## Palladium-doped crystals, density of states near the Fermi level and distance to the site's neighbours

We ran r2SCAN calculations in the unnamed plane-wave code for 8 palladium-doped crystals. The table gives the resulting density of states near the Fermi level and distance to the site's neighbours for each of them.

| crystal | crystal structure | defect | DOS within 0.4 eV of the Fermi level (states/eV per atom) | mean distance to neighbours (Å) |
|---|---|---|---|---|
| AlCu | C2/m | Pd-doped, cell of 30 atoms | 0.19 | 2.6175 |
| HfN | rock salt | Pd-doped, cell of 32 atoms | 0.28 | 2.4356 |
| Al2NiPt | I4/mmm | Pd-doped, cell of 32 atoms | 0.39 | 2.7610 |
| W | bcc | Pd-doped, cell of 32 atoms | 0.48 | 2.7716 |
| TiPt3 | P6_3/mmc | Pd-doped, cell of 32 atoms | 0.49 | 2.7702 |
| TiAu2 | I4/mmm | Pd-doped, cell of 27 atoms | 0.52 | 2.8010 |
| TiAu | P4/nmm | Pd-doped, cell of 32 atoms | 0.55 | 2.9696 |
| Ti | hcp | Pd-doped, cell of 36 atoms | 1.16 | 2.8895 |

On the whole, a larger distance to the site's neighbours tends to come with a higher density of states near the Fermi level. This does not hold for Pd-doped AlCu and Pd-doped HfN. The distance to the site's neighbours of Pd-doped AlCu is larger (2.6175 Å against 2.4356 Å), but its density of states near the Fermi level of 0.19 states/eV per atom is lower than the 0.28 states/eV per atom of Pd-doped HfN.

Among the entries, 4 crystals contain titanium. Their distance to the site's neighbours averages 2.8576 Å, and that of the other crystals 2.6464 Å. The largest distance to the site's neighbours in the table belongs to Pd-doped TiAu, with 2.9696 Å, and the smallest to Pd-doped HfN, with 2.4356 Å.